Films with (110) faces that contain palladium: surface energy and mean nearest-neighbour distance

This table holds calculated surface energy and mean nearest-neighbour distance of 17 films with (110) faces that contain palladium. Method: PET-OMAD-S, program: UPET.

| crystal | crystal structure | film | surface energy (J/m²) | mean nearest-neighbour distance (Å) |
|---|---|---|---|---|
| PdSn4(110) | Ccce | 5.6 Å | 0.587 | 2.6607 |
| PdPtS2(110) | Pmm2 | 15.1 Å | 0.879 | 2.2834 |
| LiPd2Sn(110) | Heusler | 6.7 Å | 0.947 | 2.6185 |
| NaScPd2(110) | P4/mmm | 6.8 Å | 0.948 | 2.7455 |
| HgPd(110) | P4/mmm | 12.7 Å | 0.977 | 2.7934 |
| Mg2ZnPd(110) | P4/mmm | 6.8 Å | 1.003 | 2.7061 |
| PdPtSiGe(110) | Pmc2_1 | 9.3 Å | 1.111 | 2.4381 |
| TiPdSi2(110) | Pmc2_1 | 8.8 Å | 1.211 | 2.4549 |
| ScZnAlPd(110) | F-43m | 9.0 Å | 1.315 | 2.6337 |
| ScPdSb(110) | half-Heusler | 11.1 Å | 1.316 | 2.6595 |
| TiZnPd2(110) | P4/mmm | 4.6 Å | 1.345 | 2.5564 |
| Ti2ZnPd(110) | P4/mmm | 4.5 Å | 1.633 | 2.6502 |
| Pd8Mo(110) | I4/mmm | 17.4 Å | 1.641 | 2.6665 |
| Zn2PdPt(110) | Cmcm | 10.4 Å | 1.711 | 2.5579 |
| Pd(110) | fcc | 11.0 Å | 1.910 | 2.6752 |
| Ti2Pd(110) | I4/mmm | 6.6 Å | 1.954 | 2.6456 |
| PdPt(110) | I4_1/amd | 9.8 Å | 2.041 | 2.6588 |

The highest surface energy belongs to PdPt(110) (2.041 J/m²), the lowest to PdSn4(110) (0.587 J/m²). Sorting by the mean nearest-neighbour distance leaves the surface energy without a clear pattern. A similar mean nearest-neighbour distance need not mean a similar surface energy. PdSn4(110) has 2.6607 Å and 0.587 J/m², Ti2ZnPd(110) has 2.6502 Å and 1.633 J/m².